### Calculated Fermi velocity and density of states near the Fermi level of crystals of two elements

For 8 crystals of two elements, the Fermi velocity and density of states near the Fermi level were calculated with HISS using the unnamed code, and the results are collected in the table below. The calculations were performed on crystal structures that had first been relaxed with r2SCAN. The column for the mean atomic mass is derived from the formula of each crystal rather than from the calculations.

<table>
<tr><th>crystal</th><th>structure</th><th>mean atomic mass (u)</th><th>mean Fermi velocity (×10⁵ m/s)</th><th>DOS within 0.2 eV of the Fermi level (states/eV per atom)</th></tr>
<tr><td>CuPd</td><td>R-3m</td><td>85</td><td>9.114</td><td>0.3</td></tr>
<tr><td>AgPd</td><td>R-3m</td><td>107</td><td>9.010</td><td>0.3</td></tr>
<tr><td>AuPd</td><td>R-3m</td><td>152</td><td>7.656</td><td>0.4</td></tr>
<tr><td>PtAs</td><td>NiAs type</td><td>135</td><td>7.636</td><td>0.4</td></tr>
<tr><td>NbPd2</td><td>Immm</td><td>102</td><td>6.998</td><td>0.5</td></tr>
<tr><td>TaPd2</td><td>Immm</td><td>131</td><td>6.406</td><td>0.5</td></tr>
<tr><td>Pd2Mo</td><td>Immm</td><td>103</td><td>6.295</td><td>0.5</td></tr>
<tr><td>PdPt</td><td>R-3m</td><td>151</td><td>5.147</td><td>1.0</td></tr>
</table>

Among these crystals, the Fermi velocity is highest for CuPd (9.114 ×10⁵ m/s) and lowest for PdPt (5.147 ×10⁵ m/s). The Fermi velocity and the density of states near the Fermi level tend to move in opposite directions: crystals with a higher Fermi velocity mostly show a lower density of states near the Fermi level. In the sequence CuPd 9.114 ×10⁵ m/s, AgPd 9.010 ×10⁵ m/s, AuPd 7.656 ×10⁵ m/s, where only one element changes down a group, each step brings a fall in the Fermi velocity.